Band gaps across crystals that contain cadmium

The table lists the band gaps of 12 crystals that contain cadmium, calculated with r2SCAN in VASP. The calculations start from structures already relaxed with PBEsol. The formula alone fixes the mean atomic mass, so it is not a calculated result.

```
crystal       structure  band gap (eV)  mean atomic mass (u)
CdAl2O4            Imma            2.8                  32.9
VCd2BO6              R3            2.5                  38.3
Be2Cd5S7            R3m            1.9                  57.5
Ta2CdO6        P4_2/mnm            3.2                  63.4
Mg2Cd2TeSeS2         Pm            1.4                  68.0
Be3CdTe3Se         Pmm2            2.5                  75.2
Mg2ZnCdTe4           Pm            1.8                  92.1
Cd4Te2SeS            Cm            0.5                 102.0
MgZnCd2Te4         P3m1            1.5                 103.1
In8CdAu            C222            0.0                 122.8
CdPb2Te3          P-3m1            0.2                 151.6
CdHg4Te5            R3m            0.0                 155.3
```

- We split the table: the 3 crystals that contain oxygen average 2.8 eV in band gap, the others 1.1 eV.
- A higher mean atomic mass tends to go with a smaller band gap.
- Ta2CdO6 breaks the pattern relative to VCd2BO6. Its mean atomic mass is higher (63.4 u against 38.3 u), and still its band gap is larger (3.2 eV against 2.5 eV).

These results say nothing about whether every crystal here can actually be made. Some are known only from calculations.